Change in volume per atom, maximum atomic spin moment and distance to the site's neighbours for point defects in crystals that contain indium

Below are 10 point defects in crystals that contain indium with their change in volume per atom, maximum atomic spin moment and distance to the site's neighbours. Each value was computed in the unnamed code at the PBEsol level.

| crystal | crystal structure | defect | change in volume (%) | max. spin moment of an atom (μB) | mean distance to neighbours (Å) |
|---|---|---|---|---|---|
| In2Si2O7 | Fd-3m | Ga-doped, cell of 44 atoms | 2.04 | 0.1 | 1.964 |
| YScAlInO6 | R3 | Zn-doped, cell of 40 atoms | 1.55 | 0.1 | 2.056 |
| ScInSi2O7 | C2 | Sn-doped, cell of 44 atoms | 0.58 | 0.2 | 2.245 |
| GaInO3 | P6_3/mmc | Hg-doped, cell of 40 atoms | 0.73 | 0.2 | 2.274 |
| Y6AlInN8 | C2/m | 6.25% C | 1.35 | 0.3 | 2.378 |
| TaInO4 | P2/c | 3.12% P | 2.34 | 0.4 | 2.434 |
| Na3InP2O8 | C2/m | N-doped, cell of 42 atoms | 0.74 | 0.5 | 1.636 |
| InP | rock salt | 12.5% Fe | -2.96 | 1.3 | 2.311 |
| MnInO3 | P6_3/mmc | 25% Sn | 5.77 | 3.1 | 2.045 |
| In5As3N2 | R3m | Fe-doped, cell of 30 atoms | -2.15 | 3.1 | 2.153 |

The change in volume per atom spans from -2.96 % for InP with 12.5% Fe to 5.77 % for MnInO3 with 25% Sn. Sorting by distance to the site's neighbours does not sort the change in volume per atom in any clear way. Distance to the site's neighbours: 2.056 Å for Zn-doped YScAlInO6, 2.045 Å for MnInO3 with 25% Sn. Change in volume per atom: 1.55 % and 5.77 %. Close in the first, clearly apart in the second. Mean change in volume per atom: 1.96 % for the 7 crystals that contain oxygen, -1.25 % for the others.